Below are 12 crystals of four elements with their elastic constant C13, elastic constant C11, elastic constant C33 and Young's modulus. The values come from SevenNet-0 calculations in SevenNet 0.13.0.

| crystal | C13 (GPa) | C11 (GPa) | C33 (GPa) | Young's modulus (GPa) |
|---|---|---|---|---|
| SrCaTi2O6 (P4/mmm) | 100.7 | 310.19 | 312.0 | 245 |
| Mn2Fe2Co3Pt7 (P4mm) | 59.2 | 109.82 | 204.4 | 126 |
| LaGa2BiO6 (P4/mmm) | 123.5 | 271.40 | 275.9 | 210 |
| HfNiRuSi2 (I-4m2) | 171.9 | 201.79 | 295.9 | 110 |
| AlGa2SbAs2 (P3m1) | 34.0 | 85.12 | 93.3 | 58 |
| Ca2WTeO8 (I-4) | 39.5 | 122.97 | 102.5 | 56 |
| TiSnSO2 (P4/mmm) | 42.0 | 316.84 | 129.2 | 161 |
| Al2GaInO6 (R32) | 119.8 | 323.33 | 308.8 | 199 |
| Ba2AuPtAs2 (P-6m2) | 36.2 | 99.79 | 67.1 | 52 |
| In2CdSnO6 (P-6m2) | 84.7 | 163.35 | 135.8 | 53 |
| BaSr2Hf3O9 (P4/mmm) | 84.9 | 326.72 | 324.1 | 242 |
| Sc2InBiN4 (P4/mmm) | 118.3 | 301.12 | 318.6 | 211 |

SrCaTi2O6 has the highest Young's modulus in the table (245 GPa) and Ba2AuPtAs2 the lowest (52 GPa). On the whole, the Young's modulus is higher where the elastic constant C33 is higher. HfNiRuSi2 and TiSnSO2 go against this: HfNiRuSi2 has the higher elastic constant C33 (295.9 GPa against 129.2 GPa), yet its Young's modulus is lower (110 GPa against 161 GPa). Likewise, In2CdSnO6 and AlGa2SbAs2 do not follow the pattern. In2CdSnO6 has the higher elastic constant C33, 135.8 GPa against 93.3 GPa. Its Young's modulus, however, is lower than the one obtained for AlGa2SbAs2: 53 GPa compared with 58 GPa. These results say nothing about whether every crystal listed can actually be made. Some of them exist only on paper.